### Calculated work function and maximum atomic spin moment of films with (0001) faces

For 9 films with (0001) faces, the table gives the work function and maximum atomic spin moment as LDA calculations in GPAW yield them. All calculations start from structures that PBEsol had already relaxed.

| crystal | crystal structure | film | work function (eV) | max. spin moment of an atom (μB) |
|---|---|---|---|---|
| CoNiPt(0001) | – | 12 Å, Pt at the surface | 5.553 | 1.75 |
| CoNi2(0001) | – | 12 Å, Co at the surface | 5.517 | 1.72 |
| Co2Ru(0001) | CdI2 type | 18.3 Å | 5.281 | 1.32 |
| Co(0001) | hcp | 4.0 Å | 3.826 | 1.70 |
| Ni(0001) | hcp | 18.1 Å | 5.500 | 0.69 |
| FeCoPt(0001) | – | 12 Å, Pt at the surface | 5.421 | 2.46 |
| LiFe6Ge4(0001) | R-3m | 6.4 Å | 4.948 | 1.73 |
| Ni2Au(0001) | – | 12 Å, Au at the surface | 5.373 | 0.66 |
| FeCo2(0001) | – | 12 Å, Co at the surface | 5.436 | 1.97 |

CoNiPt(0001) has the largest work function in the table, 5.553 eV, and Co(0001) the smallest, 3.826 eV. In this set, the work function does not follow the maximum atomic spin moment in any recognizable way. With almost equal maximum atomic spin moment (1.72 μB for CoNi2(0001), 1.70 μB for Co(0001)), the two crystals still reach quite different values of work function, 5.517 eV and 3.826 eV.